Computed effective hole mass and birefringence of crystals of space group P-42_1m

I ran PBE calculations in VASP 6.6.1 for 6 crystals of space group P-42_1m, and the table gives their effective hole mass and birefringence.

```
crystal  hole mass (mₑ)  birefringence, extraordinary less ordinary index
ZrTiO4            2.570                                              0.16
HfTiO4            2.492                                              0.15
HfSiO4            2.224                                              0.10
ZrHfO4            2.035                                              0.14
HfSnO4            1.768                                              0.13
SiGeO4            1.333                                              0.07
```

Crystals with a larger effective hole mass mostly have a higher birefringence as well. Against this trend, HfSiO4 has a birefringence of 0.10, which is lower than the 0.14 of ZrHfO4, although its effective hole mass of 2.224 mₑ is larger than the 2.035 mₑ of ZrHfO4. The effective hole mass is largest for ZrTiO4 (2.570 mₑ) and smallest for SiGeO4 (1.333 mₑ).